**Crystals of space group I4_1md that contain silicon: formation energy, lattice parameter a and band gap**

For 6 crystals of space group I4_1md that contain silicon, the formation energy, lattice parameter a and band gap were calculated with r2SCAN, using the unnamed code, and the results are collected in the following table.

| crystal | formation energy (eV/atom) | a (Å) | band gap (eV) |
|---|---|---|---|
| TiMoSi | 0.1761 | 4.946 | 0.0 |
| SnSiO4 | -2.2354 | 6.367 | 3.3 |
| LaNiSi | -0.7360 | 4.192 | 0.0 |
| HfSiO4 | -3.1385 | 6.396 | 4.0 |
| SiGeO4 | -2.3233 | 6.081 | 4.0 |
| WSiO4 | -2.2664 | 6.111 | 0.8 |

With a formation energy of -2.2354 eV/atom, SnSiO4 closely matches WSiO4 (-2.2664 eV/atom), but the band gap of SnSiO4, 3.3 eV, is clearly distinct from the 0.8 eV of WSiO4. The table shows a broad inverse tendency: where the formation energy is higher, the band gap is usually smaller. One departure concerns SnSiO4 and WSiO4. With a formation energy of -2.2354 eV/atom, SnSiO4 exceeds WSiO4 (-2.2664 eV/atom), while its band gap, at 3.3 eV, is larger than that of WSiO4, at 0.8 eV.